We calculated the maximum shift of a host atom and density of states near the Fermi level of 11 point defects in crystals that contain cobalt. The method was PBE, and the runs were done in the unnamed code.

```json
[
  {"crystal": "Co2PtSi6", "crystal structure": "Immm", "defect": "Co vacancy, cell of 35 atoms", "max. shift of a host atom (Å)": 0.128, "DOS within 0.4 eV of the Fermi level (states/eV per atom)": 0.254},
  {"crystal": "CoCuSi4", "crystal structure": "R-3m", "defect": "Co interstitial, cell of 25 atoms", "max. shift of a host atom (Å)": 2.372, "DOS within 0.4 eV of the Fermi level (states/eV per atom)": 0.275},
  {"crystal": "Co2NiSi6", "crystal structure": "Immm", "defect": "Co-on-Ni antisite, cell of 36 atoms", "max. shift of a host atom (Å)": 0.029, "DOS within 0.4 eV of the Fermi level (states/eV per atom)": 0.278},
  {"crystal": "Al6CoIr5", "crystal structure": "Cmmm", "defect": "Al-on-Ir antisite (site 3 of 3), cell of 36 atoms", "max. shift of a host atom (Å)": 0.063, "DOS within 0.4 eV of the Fermi level (states/eV per atom)": 0.302},
  {"crystal": "Al2CoNi", "crystal structure": "P4/mmm", "defect": "Ni vacancy, cell of 31 atoms", "max. shift of a host atom (Å)": 0.051, "DOS within 0.4 eV of the Fermi level (states/eV per atom)": 0.462},
  {"crystal": "Al3FeCo4", "crystal structure": "Im-3m", "defect": "Co vacancy, cell of 31 atoms", "max. shift of a host atom (Å)": 0.073, "DOS within 0.4 eV of the Fermi level (states/eV per atom)": 0.526},
  {"crystal": "HfCoNiSi2", "crystal structure": "I-4m2", "defect": "Si-on-Ni antisite, cell of 25 atoms", "max. shift of a host atom (Å)": 0.115, "DOS within 0.4 eV of the Fermi level (states/eV per atom)": 0.564},
  {"crystal": "CoAs", "crystal structure": "Pnma", "defect": "Co-on-As antisite, cell of 32 atoms", "max. shift of a host atom (Å)": 0.140, "DOS within 0.4 eV of the Fermi level (states/eV per atom)": 0.637},
  {"crystal": "FeCoB2", "crystal structure": "Pmn2_1", "defect": "Co-on-B antisite (site 2 of 2), cell of 32 atoms", "max. shift of a host atom (Å)": 0.159, "DOS within 0.4 eV of the Fermi level (states/eV per atom)": 0.717},
  {"crystal": "Fe5CoNi2Pd2", "crystal structure": "P2/m", "defect": "Ni-on-Pd antisite, cell of 30 atoms", "max. shift of a host atom (Å)": 0.060, "DOS within 0.4 eV of the Fermi level (states/eV per atom)": 0.857},
  {"crystal": "Co3W", "crystal structure": "P6_3/mmc", "defect": "Co-on-W antisite, cell of 24 atoms", "max. shift of a host atom (Å)": 0.027, "DOS within 0.4 eV of the Fermi level (states/eV per atom)": 0.912}
]
```

The density of states near the Fermi level and the maximum shift of a host atom do not track each other here. Knowing one tells you little about the other. The density of states near the Fermi level of the Co interstitial in CoCuSi4 is 0.275 states/eV per atom. That of the Co-on-Ni antisite in Co2NiSi6 is 0.278 states/eV per atom, nearly the same. But their maximum shift of a host atom values, 2.372 Å and 0.029 Å, are clearly apart.